For a first look at films with (001) faces, the table shows the surface energy and mean nearest-neighbour distance of 13 of them, as calculated with CHGNet 0.3.0 in the chgnet package.

| crystal | crystal structure | film | surface energy (J/m²) | mean nearest-neighbour distance (Å) |
|---|---|---|---|---|
| CoSi(001) | P2_13 | 6.6 Å | 1.0 | 2.2887 |
| Ta3SiGe5(001) | C2 | 20.3 Å | 0.7 | 2.6465 |
| ZrHfO4(001) | P2_1/c | 5.4 Å | 0.9 | 1.9771 |
| Hf2TiN3(001) | Immm | 18.7 Å | 1.2 | 2.1776 |
| Ca2VN3(001) | C2/c | 5.7 Å | 0.6 | 1.9780 |
| Fe2MoB4(001) | Immm | 18.7 Å | 1.1 | 1.9382 |
| GaP(001) | rock salt | 10.2 Å | 0.0 | 2.4671 |
| TiO2(001) | Pnma | 4.5 Å | 0.7 | 1.8668 |
| NbGaO4(001) | C2/m | 6.3 Å | 0.4 | 1.9108 |
| Rh3Te4(001) | C2/m | 5.9 Å | 0.5 | 2.5871 |
| VF2(001) | rutile | 8.2 Å | 0.8 | 2.0672 |
| Fe(001) | fcc | 3.5 Å | 1.6 | 2.4719 |
| Ni(001) | fcc | 8.7 Å | 2.0 | 2.4587 |

In this table, the surface energy and the mean nearest-neighbour distance are not related in any clear way. The surface energy runs from 0.0 J/m² for GaP(001) up to 2.0 J/m² for Ni(001).